Using PBEsol in Quantum ESPRESSO 7.5, the net spin moment per atom and degree of spin polarisation near the Fermi level were calculated for 8 crystals that contain cobalt, and the results are tabulated below.

| crystal | structure | net moment per atom (μB) | degree of spin polarisation (%) |
|---|---|---|---|
| Fe2Co3Pt | Cmmm | 1.9 | 66.32 |
| Co6NiPt | P-6m2 | 1.4 | 50.09 |
| Co4Ni3 | I4/mmm | 1.2 | 72.54 |
| Co2NiPt | Cmmm | 1.1 | 69.24 |
| MnCoNi6 | Pmm2 | 1.1 | 57.28 |
| CoNi2Pt | P2/m | 0.9 | 70.82 |
| CoCu | NiAs type | 0.8 | 66.65 |
| ZnCo2Sn | P4/mmm | 0.1 | 10.79 |

Of all the entries, Fe2Co3Pt has the largest net spin moment per atom, at 1.9 μB. The smallest net spin moment per atom, 0.1 μB, is found for ZnCo2Sn. The degree of spin polarisation near the Fermi level does not follow the net spin moment per atom in any clear way here.